### Results for films that contain titanium: mean nearest-neighbour distance and electron affinity

The values in this table come from PBEsol calculations in GPAW 26.7.0 and cover the mean nearest-neighbour distance and electron affinity of 9 films that contain titanium.

| crystal | crystal structure | film | mean nearest-neighbour distance (Å) | electron affinity (eV) |
|---|---|---|---|---|
| Sr2ZrTiO6(100) | I4/m | 11.2 Å | 2.04 | 3.18 |
| TiZnO3(0001) | R-3 | 4.6 Å | 1.88 | 3.29 |
| BaTiSe3(11-20) | P3m1 | 4.5 Å | 2.50 | 3.42 |
| TiTl2F6(11-20) | P-3m1 | 8.8 Å | 2.06 | 3.99 |
| Ti2CO2(100) | I-4m2 | 8.2 Å | 1.89 | 4.01 |
| BaTiAg2Se4(010) | I222 | 3.7 Å | 2.54 | 4.14 |
| TiSnS4(110) | Imma | 5.0 Å | 2.34 | 5.28 |
| Ti3Sn3Se2S10(110) | – | 8 Å, Se at the surface | 2.40 | 5.52 |
| TiGe2O6(001) | C2/c | 7.9 Å | 1.77 | 6.98 |

We find no clear link between the mean nearest-neighbour distance and the electron affinity in this set.